### Band gaps of crystals of space group P3m1 that contain iodine

Calculated values (r2SCAN, GPAW) of the band gaps are listed for 10 crystals of space group P3m1 that contain iodine. All structures were first relaxed with PBE+D3(BJ). Mean atomic mass: taken from the formula, not from the calculations.

| crystal | mean atomic mass (u) | band gap (eV) |
|---|---|---|
| TaBiI | 172.28 | 0.00 |
| TaSbI | 143.20 | 0.00 |
| Hg2PI | 139.76 | 0.00 |
| TaAsI | 127.59 | 0.00 |
| RhAsI | 101.58 | 0.00 |
| Cd2PI | 95.67 | 0.43 |
| CuI | 95.22 | 2.05 |
| Zn2PI | 72.16 | 1.25 |
| Mg2IBr3 | 69.20 | 3.80 |
| Mg2PI | 51.62 | 1.78 |

In most cases, the crystal with the higher mean atomic mass has the smaller band gap. This does not hold for CuI and Zn2PI. The mean atomic mass of CuI, 95.22 u, exceeds the 72.16 u of Zn2PI, but the band gap of CuI is larger: 2.05 eV against 1.25 eV.